Crystals of two elements and their calculated minimum direct gap, formation energy, volume per atom and density

The table below gives the minimum direct gap, formation energy, volume per atom and density of 12 crystals of two elements, as calculated with optB88-vdW in SIESTA 5.4.2.

```
crystal    structure  minimum direct gap (eV)  formation energy (eV/atom)  volume per atom (Å³)  density (g/cm³)
SiGe            Imm2                      0.6                      0.0271                22.454            3.724
GeTe        wurtzite                      1.3                      0.0260                36.223            4.589
SrO         P6_3/mmc                      2.6                     -3.1307                20.506            4.196
ZnSe        wurtzite                      1.2                     -0.6702                24.144            4.964
SiSn     zinc blende                      0.2                      0.1535                28.561            4.267
ZnSe     zinc blende                      1.1                     -0.6768                24.120            4.969
BN              Fmm2                      4.5                     -1.6071                 8.885            2.319
Sr3As2          R-3c                      1.0                     -1.3054                37.074            3.697
Si3Sn          P-4m2                      0.6                      0.1263                24.482            3.442
AlAs     zinc blende                      1.8                     -0.6223                23.920            3.537
TiO2        P4_2/nmc                      2.5                     -3.3392                10.036            4.405
SrO      zinc blende                      3.4                     -3.0039                21.911            3.926
```

The highest formation energy in the table belongs to SiSn (0.1535 eV/atom). The lowest is that of TiO2 (-3.3392 eV/atom). Crystals with a larger minimum direct gap tend, on the whole, to have a lower formation energy. An exception is found in GeTe and Sr3As2. The minimum direct gap of GeTe is larger (1.3 eV against 1.0 eV), but its formation energy, at 0.0260 eV/atom, is higher than that of Sr3As2, at -1.3054 eV/atom. Averaged over the 3 crystals that contain oxygen, the formation energy amounts to -3.1579 eV/atom. For the others, the average is -0.5054 eV/atom.